Here are 17 crystals that contain silicon with their density and Poisson's ratio. None of these numbers were measured. They come from SevenNet-0 calculations run in SevenNet. The mean atomic mass is not a calculated result. It follows directly from each formula.

| crystal | structure | density (g/cm³) | mean atomic mass (u) | Poisson's ratio |
|---|---|---|---|---|
| Ti3NbSi8 | Amm2 | 4.4 | 38.43 | 0.36 |
| SiGeSn2O8 | Pmmm | 6.0 | 38.84 | 0.29 |
| Si3Ge3N8 | C2 | 4.6 | 29.59 | 0.28 |
| Mg2ZrSiO6 | R3 | 4.2 | 26.39 | 0.27 |
| NbSi5C6 | P3m1 | 3.8 | 25.45 | 0.29 |
| Si2Ge2Sn | Cm | 4.4 | 64.03 | 0.34 |
| TaSiC2 | P3m1 | 7.9 | 58.26 | 0.34 |
| Hf2TiSi3C6 | P31m | 6.2 | 46.76 | 0.34 |
| CoPt3Si3Ge | Pm | 11.2 | 100.13 | 0.41 |
| Ni2IrSi6 | P-3m1 | 6.3 | 53.12 | 0.47 |
| La2SiGeO7 | Cm | 4.7 | 44.59 | 0.35 |
| Li2Al2SiGe3O12 | P1 | 3.9 | 25.29 | 0.29 |
| MgSiO3 | R-3 | 3.7 | 20.08 | 0.25 |
| TiMoSi2Ge2 | F222 | 6.4 | 57.54 | 0.37 |
| LiCo2Si | Heusler | 6.2 | 38.22 | 0.33 |
| HfSi2SnO8 | I-4m2 | 6.0 | 40.11 | 0.30 |
| Mn2Al2SiGe | P4/nmm | 5.1 | 44.09 | 0.41 |

Ni2IrSi6 has the highest Poisson's ratio in the table, at 0.47. MgSiO3 has the lowest, at 0.25. In most cases, the crystal with the higher Poisson's ratio also has the higher mean atomic mass. Mn2Al2SiGe and Si2Ge2Sn go against the trend. The Poisson's ratio is 0.41 for Mn2Al2SiGe and 0.34 for Si2Ge2Sn. But the mean atomic mass is 44.09 u for Mn2Al2SiGe and 64.03 u for Si2Ge2Sn, so it is lower for Mn2Al2SiGe. The same happens with Ti3NbSi8 and TaSiC2. Of the two, Ti3NbSi8 has the higher Poisson's ratio (0.36 against 0.34). Its mean atomic mass, though, is lower: 38.43 u against 58.26 u. 6 crystals in the table contain oxygen. Their mean Poisson's ratio is 0.29. For the rest, it is 0.36.